A table of distance to the site's neighbours and density of states near the Fermi level for point defects in crystals that contain platinum

Here we have 8 point defects in crystals that contain platinum. For each one the table gives the distance to the site's neighbours and density of states near the Fermi level. These are calculated values, from rev-vdW-DF2 runs in VASP 6.6.1.

| crystal | crystal structure | defect | mean distance to neighbours (Å) | DOS within 0.4 eV of the Fermi level (states/eV per atom) |
|---|---|---|---|---|
| ZrPtSe2S2 | P3m1 | As-doped, cell of 24 atoms | 2.689 | 0.19 |
| TiPtS4 | P-3m1 | In-doped, cell of 24 atoms | 2.595 | 0.22 |
| Pt3TeSe5 | P3m1 | Bi-doped, cell of 36 atoms | 2.846 | 0.32 |
| PtTeSe | P-3m1 | 12.5% Bi | 2.750 | 0.34 |
| Pt3Te2Se4 | P3m1 | Fe-doped, cell of 36 atoms | 2.443 | 0.36 |
| PdPtTe2S2 | Pm | Br-doped, cell of 24 atoms | 2.697 | 0.41 |
| TaPtSe4 | P-3m1 | Fe-doped, cell of 24 atoms | 2.400 | 0.49 |
| PtMoTeSe3 | P3m1 | Bi-doped, cell of 24 atoms | 2.877 | 0.53 |

For Bi-doped PtMoTeSe3 the density of states near the Fermi level is 0.53 states/eV per atom. No crystal in the table goes above that. For As-doped ZrPtSe2S2 it is 0.19 states/eV per atom, and none goes below. Look at the density of states near the Fermi level and distance to the site's neighbours columns side by side. No clear trend appears in this set.